This table covers 10 crystals that contain oxygen. It shows band gaps. These were computed with TASK, using GPAW 26.7.0. The crystal structures were relaxed beforehand with r2SCAN. Note on the mass column: it is taken from the formula, not from the calculations.

| crystal | band gap (eV) | mean atomic mass (u) |
|---|---|---|
| TiGeO4 (Cmmm) | 2.11 | 31 |
| Ca3ZnO4 (Cmmm) | 4.82 | 31 |
| NaNbO3 (cubic perovskite) | 2.51 | 33 |
| ZnGeO3 (R-3) | 4.06 | 37 |
| LuVO4 (I4_1/amd) | 3.80 | 48 |
| SnO2 (rutile) | 2.71 | 50 |
| Ba2CaMoO6 (Fm-3m) | 2.87 | 51 |
| ZrHf2O6 (I4/mmm) | 4.71 | 60 |
| Ba3TaNbO8 (R3m) | 6.21 | 63 |
| ZrTeO (P4/nmm) | 1.31 | 78 |

Knowing the band gap of a crystal here does not help to guess its mean atomic mass. The largest band gap in the table belongs to Ba3TaNbO8. The smallest belongs to ZrTeO.